### Calculated maximum atomic spin moment, mean nearest-neighbour distance, surface energy and band gap of films that contain gadolinium

Calculations with PBEsol in the unnamed plane-wave code provide the maximum atomic spin moment, mean nearest-neighbour distance, surface energy and band gap of 12 films that contain gadolinium, which are set out in the table below.

| crystal | crystal structure | film | max. spin moment of an atom (μB) | mean nearest-neighbour distance (Å) | surface energy (J/m²) | band gap (eV) |
|---|---|---|---|---|---|---|
| GdY5(010) | Amm2 | 3.6 Å | 7.329 | 3.38 | 1.16 | 0.00 |
| GdCd(110) | CsCl type | 21.0 Å | 7.177 | 3.19 | 1.01 | 0.00 |
| GdMgGa(10-10) | P-62m | 18.8 Å | 7.051 | 2.87 | 1.34 | 0.00 |
| GdPt3(111) | Cu3Au type | 7.1 Å | 6.933 | 2.84 | 1.75 | 0.00 |
| GdYGe2(010) | Amm2 | 4.3 Å | 7.049 | 2.73 | 1.79 | 0.00 |
| GdS(110) | rock salt | 5.9 Å | 6.856 | 2.71 | 1.22 | 0.00 |
| LiGdSe2(11-20) | R-3m | 6.1 Å | 6.894 | 2.70 | 0.91 | 0.28 |
| Gd2O3(0001) | P-3m1 | 11.7 Å | 6.761 | 2.30 | 0.87 | 2.97 |
| Gd2SeO2(10-11) | P-3m1 | 6.0 Å | 6.756 | 2.26 | 1.47 | 0.00 |
| GdScO3(001) | Pnma | 10.9 Å | 6.796 | 2.09 | 1.40 | 2.85 |
| GdGaO3(001) | C2/m | 11.6 Å | 6.746 | 1.94 | 1.72 | 1.74 |
| GdNbO4(001) | I4_1/a | 5.5 Å | 6.834 | 1.92 | 0.84 | 3.07 |

- Within this set, GdY5(010) has the largest maximum atomic spin moment, at 7.329 μB, whereas GdGaO3(001) has the smallest maximum atomic spin moment, at 6.746 μB.
- The mean nearest-neighbour distance and the maximum atomic spin moment broadly move together in this set, so that crystals with a larger mean nearest-neighbour distance mostly show a larger maximum atomic spin moment as well.
- Gd2SeO2(10-11) runs against this tendency: its mean nearest-neighbour distance of 2.26 Å is larger than that of GdNbO4(001) (1.92 Å), yet its maximum atomic spin moment, 6.756 μB, is smaller than the 6.834 μB found for GdNbO4(001).
- Taken as a group, the 5 crystals that contain oxygen show a mean maximum atomic spin moment of 6.779 μB, compared with 7.041 μB for the others.